# Mean nearest-neighbour distance, density and formation energy of crystals that contain aluminium

We look at the mean nearest-neighbour distance, density and formation energy of 12 crystals that contain aluminium. The numbers are calculated, not measured. The method is PBE, and the program is VASP.

```
crystal              mean nearest-neighbour distance (Å)  density (g/cm³)  formation energy (eV/atom)
YAlSi2O7 (C2/m)                                     1.71             3.81                       −3.05
ScAl2GaB2N6 (Cm)                                    1.72             3.60                       −0.89
AlGa3O6 (R-3)                                       1.92             5.65                       −2.11
Sc4AlGa3N8 (Pm)                                     1.99             4.24                       −1.12
Al2FeBi3O9 (P4/mmm)                                 2.06             8.81                       −1.68
Al3C2F (P-4m2)                                      2.13             3.13                       −0.29
GaAlP2 (Pmn2_1)                                     2.38             3.16                       −0.52
AlCo (CsCl type)                                    2.47             6.15                       −0.61
GaAlAs2 (Cm)                                        2.48             4.33                       −0.42
Al2In3Sb4P (R3m)                                    2.67             4.79                       −0.15
LaAl2Ge2 (P-3m1)                                    2.69             4.92                       −0.48
ScZr2Al (Heusler)                                   3.01             5.01                       −0.12
```

The mean nearest-neighbour distance is largest for ScZr2Al (3.01 Å). It is smallest for YAlSi2O7 (1.71 Å). A higher formation energy usually means a larger mean nearest-neighbour distance in this table. The link is a tendency, not an exact one. One exception is ScAl2GaB2N6 against Al2FeBi3O9. ScAl2GaB2N6 has the higher formation energy (−0.89 eV/atom against −1.68 eV/atom). Yet its mean nearest-neighbour distance is smaller: 1.72 Å against 2.06 Å.